The table lists the density of states near the Fermi level and work function of 9 films with (110) faces that contain cobalt. All values were calculated with LDA in VASP. The crystal structures had been relaxed with PBEsol before these calculations.

| crystal | crystal structure | film | DOS within 0.2 eV of the Fermi level (states/eV per atom) | work function (eV) |
|---|---|---|---|---|
| CoNi(110) | P4/mmm | 8.6 Å | 1.40 | 5.18 |
| AlCoCu(110) | half-Heusler | 5.8 Å | 1.07 | 4.89 |
| Al2CoRu(110) | P4/mmm | 6.2 Å | 1.06 | 5.05 |
| AlCo(110) | CsCl type | 6.0 Å | 0.88 | 5.06 |
| TiCoSi(110) | – | 8 Å, Ti at the surface | 0.79 | 4.67 |
| CoPtSiGe(110) | P4mm | 9.3 Å | 0.67 | 5.22 |
| CoSi2(110) | fluorite | 9.4 Å | 0.55 | 5.13 |
| Al2CoAg(110) | P4/mmm | 8.1 Å | 0.50 | 4.96 |
| TiAlCo2(110) | P4/mmm | 8.3 Å | 0.46 | 4.72 |

Of all entries, CoPtSiGe(110) shows the largest work function (5.22 eV). The smallest work function belongs to TiCoSi(110) (4.67 eV). In this set, the work function does not follow the density of states near the Fermi level in any clear way.